Values of effective hole mass and mean nearest-neighbour distance obtained for crystals that contain tin

For 11 crystals that contain tin, the effective hole mass and mean nearest-neighbour distance were calculated with SCAN using VASP 6.6.1, and the results are given in the following table.

| crystal | structure | hole mass (mₑ) | mean nearest-neighbour distance (Å) |
|---|---|---|---|
| ZnBeSn2As4 | I-42m | 0.09 | 2.384 |
| ThPdSn | half-Heusler | 0.27 | 2.920 |
| ScAuSn | half-Heusler | 0.31 | 2.779 |
| ThNiSn | half-Heusler | 0.34 | 2.827 |
| Ba3SnO4 | Amm2 | 0.70 | 2.426 |
| MgAl2SnO6 | R32 | 0.74 | 1.902 |
| Sn2SO5 | C2/m | 1.32 | 1.756 |
| SiGeSn2O8 | Immm | 1.36 | 1.859 |
| Sr2SnO4 | I4/mmm | 1.38 | 2.146 |
| SnSiO4 | Pmn2_1 | 1.54 | 1.852 |
| BaZr2SnO6 | Amm2 | 2.74 | 2.134 |

The effective hole mass ranged from 0.09 mₑ for ZnBeSn2As4 to 2.74 mₑ for BaZr2SnO6. A smaller effective hole mass was usually found in the crystals whose mean nearest-neighbour distance was larger. This tendency did not hold for BaZr2SnO6 and Sn2SO5. Although BaZr2SnO6 had the larger mean nearest-neighbour distance (2.134 Å against 1.756 Å), its effective hole mass of 2.74 mₑ was larger than the 1.32 mₑ of Sn2SO5. The tendency was likewise broken by ThNiSn relative to ZnBeSn2As4. With 2.827 Å, the mean nearest-neighbour distance of ThNiSn was larger than the 2.384 Å of ZnBeSn2As4, whereas the effective hole mass of ThNiSn was larger, at 0.34 mₑ compared with 0.09 mₑ.